## Crystals that contain nitrogen compared by density and formation energy

For 9 crystals that contain nitrogen, the density and formation energy were computed at the PBEsol level with the unnamed code. The table gives the results. These results say nothing about whether every crystal here can be made. Some of them exist only on paper.

| crystal | structure | density (g/cm³) | formation energy (eV/atom) |
|---|---|---|---|
| B2PN | P3m1 | 3.183 | -0.3196 |
| SiGe5N8 | Pm | 4.955 | -0.3241 |
| AlGa5N6 | P3m1 | 5.667 | -0.7314 |
| TaVCN | Cm | 10.844 | -0.7405 |
| Ta4CN | P2_1/m | 15.480 | -0.8127 |
| Ta3NbC2N2 | I4/mmm | 13.322 | -0.8849 |
| TiV2Cr2N5 | C2/m | 6.244 | -1.0643 |
| HfNbV2N4 | P4/mmm | 9.003 | -1.2749 |
| Hf3Ta5N8 | Pmm2 | 14.970 | -1.4681 |

At the top of the density range stands Ta4CN with 15.480 g/cm³. At the bottom stands B2PN with 3.183 g/cm³. In most pairs of crystals, the one with the higher formation energy has the lower density. Ta4CN and HfNbV2N4 go against this tendency. Ta4CN has the higher formation energy (-0.8127 eV/atom against -1.2749 eV/atom), yet its density, 15.480 g/cm³, is higher than that of HfNbV2N4, 9.003 g/cm³. Averaged over the 4 crystals that contain tantalum, the density is 13.654 g/cm³. The remaining crystals average 5.810 g/cm³. The formation energy barely separates AlGa5N6 (-0.7314 eV/atom) from TaVCN (-0.7405 eV/atom), while the density does: 5.667 g/cm³ against 10.844 g/cm³.